The table below lists the calculated Poisson's ratio and Debye temperature of 7 crystals that contain antimony. All values were obtained with PBE in VASP 6.6.1.

```
crystal            Poisson's ratio  elastic Debye temperature (K)
AlGa3SbAs2P (Cm)              0.24                         329.70
AlGa3Sb4 (P-4m2)              0.24                         251.73
Al2Ga2Sb2AsP (Pm)             0.25                         307.79
Na2AgSb (Cmcm)                0.26                         202.21
HgSiSbN (P3m1)                0.32                         222.39
RhSb3 (Im-3)                  0.25                         294.27
Li2TaSbO6 (R-3)               0.22                         601.71
```

Where the Poisson's ratio is higher, the Debye temperature is generally lower. One departure from the rule concerns Al2Ga2Sb2AsP and AlGa3Sb4. Although Al2Ga2Sb2AsP has the higher Poisson's ratio (0.25, compared with 0.24), its Debye temperature of 307.79 K is higher than the 251.73 K of AlGa3Sb4. Of all the entries, HgSiSbN shows the highest Poisson's ratio and Li2TaSbO6 the lowest: 0.32 against 0.22.